## Table of density, elastic constant C12 and elastic constant C44 for crystals of two elements

Below are PBE values of density, elastic constant C12 and elastic constant C44 for 15 crystals of two elements, all calculated with VASP 6.6.1.

| crystal | structure | density (g/cm³) | C12 (GPa) | C44 (GPa) |
|---|---|---|---|---|
| GaIr | CsCl type | 15.21 | 202.93 | 61.0 |
| TaRh3 | Cu3Au type | 13.79 | 189.34 | 188.7 |
| OsSi | P2_13 | 13.17 | 192.86 | 150.9 |
| Pd3Rh | Cu3Au type | 11.71 | 161.02 | 94.9 |
| InPd | CsCl type | 10.17 | 104.08 | 45.0 |
| Ag3Mo | Fm-3m | 10.09 | 125.71 | 81.1 |
| BePd | CsCl type | 8.47 | 143.65 | 79.4 |
| Ag2Sn3 | P-3m1 | 7.52 | 56.52 | 1.7 |
| AlFe3 | Fm-3m | 6.83 | 158.42 | 139.1 |
| Ba3Sb | Fm-3m | 5.24 | 19.24 | 7.5 |
| TiB2 | P6/mmm | 4.49 | 68.82 | 256.5 |
| SrF2 | fluorite | 4.14 | 40.25 | 28.4 |
| TiSi | rock salt | 3.82 | 43.96 | 1.0 |
| MgSe | zinc blende | 3.19 | 39.18 | 23.8 |
| Li3Ge | Fm-3m | 2.55 | 26.88 | 43.0 |

Li3Ge sits at the bottom of the density range with 2.55 g/cm³, and GaIr at the top with 15.21 g/cm³. In most cases, the higher the elastic constant C12, the higher the density. The trend does not hold for AlFe3 and InPd, among others: AlFe3 has the higher elastic constant C12 of the two (158.42 GPa against 104.08 GPa) but a lower density (6.83 g/cm³ against 10.17 g/cm³).